Table of formation energy and density of states near the Fermi level for crystals that contain lead

In this round I calculated formation energy and density of states near the Fermi level for 20 crystals that contain lead using VASP with PBEsol, and I list the values here. The mean atomic mass column is taken from the formulas and not from any of the runs.

| crystal | formation energy (eV/atom) | DOS within 0.2 eV of the Fermi level (states/eV per atom) | mean atomic mass (u) |
|---|---|---|---|
| HfFe2PbO6 (R32) | −1.743 | 0.452 | 59 |
| RuPbO3 (I4/mcm) | −1.051 | 0.631 | 71 |
| CaGeSnPb5O2 (Amm2) | −0.554 | 0.290 | 130 |
| Pb5P (R32) | 0.167 | 0.528 | 178 |
| Zn2PbO4 (Cmmm) | −1.225 | 0.120 | 57 |
| Ca2AgPb (Amm2) | −0.414 | 0.466 | 99 |
| GaAu4Pb (R3) | −0.012 | 0.371 | 177 |
| BeAg2PbS4 (I-42m) | −0.307 | 0.392 | 70 |
| CuAg2Pb (Pmn2_1) | 0.143 | 0.275 | 122 |
| KPbAs (P4_2/mmc) | 0.140 | 0.581 | 107 |
| Li2PbBiN (P4mm) | −0.042 | 0.113 | 89 |
| Ge2SnPb (P-4m2) | 0.163 | 0.113 | 118 |
| NaInPtPb (F-43m) | −0.193 | 0.344 | 135 |
| AgPb3 (P6_3/mmc) | 0.106 | 0.439 | 182 |
| CaSn2PbSe6 (P4/mmm) | −0.281 | 0.427 | 96 |
| SnPbPCl (R3m) | −0.397 | 0.074 | 98 |
| BaPtPb (P-6m2) | −0.533 | 0.630 | 180 |
| Fe2SnPbO6 (P4/mmm) | −1.195 | 0.432 | 53 |
| LaAl2PbO6 (R32) | −2.714 | 0.241 | 50 |
| GeSn2Pb (I2_12_12_1) | 0.145 | 0.140 | 129 |

I looked for a trend between density of states near the Fermi level and mean atomic mass but found none that is clear in these data. The 3 crystals that contain germanium have a mean density of states near the Fermi level of 0.181 states/eV per atom, while the others average 0.383 states/eV per atom. Some of these crystals exist only on paper, and calculations of this kind cannot show whether each of them can be made.